Comparison of point defects in crystals that contain bromine by change in volume per atom and gap between filled and empty levels

All values below come from PBE+D3(BJ) calculations in the unnamed plane-wave code and give the change in volume per atom and gap between filled and empty levels of 8 point defects in crystals that contain bromine.

```
crystal      crystal structure                      defect  change in volume (%)  gap between filled and empty levels (eV)
Ti2BrN2Cl                 Pmm2   S-doped, cell of 24 atoms                -0.924                                      0.00
MoTe4Br                    P-1   P-doped, cell of 24 atoms                -2.352                                      0.00
Te6Br2O11                 Cmcm  Bi-doped, cell of 38 atoms                 1.162                                      0.00
VBrCl                       Cm   S-doped, cell of 36 atoms                -1.164                                      0.08
Cd2BrCl3                  P3m1   O-doped, cell of 24 atoms                -1.351                                      0.29
NaLiNb2Br12                 Pc   S-doped, cell of 32 atoms                 0.338                                      0.35
Al2PBrCl2                 P2/m  Ti-doped, cell of 24 atoms                 0.327                                      0.36
Ir2Br3Cl3                   Pm   S-doped, cell of 32 atoms                -0.373                                      0.49
```

The gap between filled and empty levels and the change in volume per atom show no clear relation here.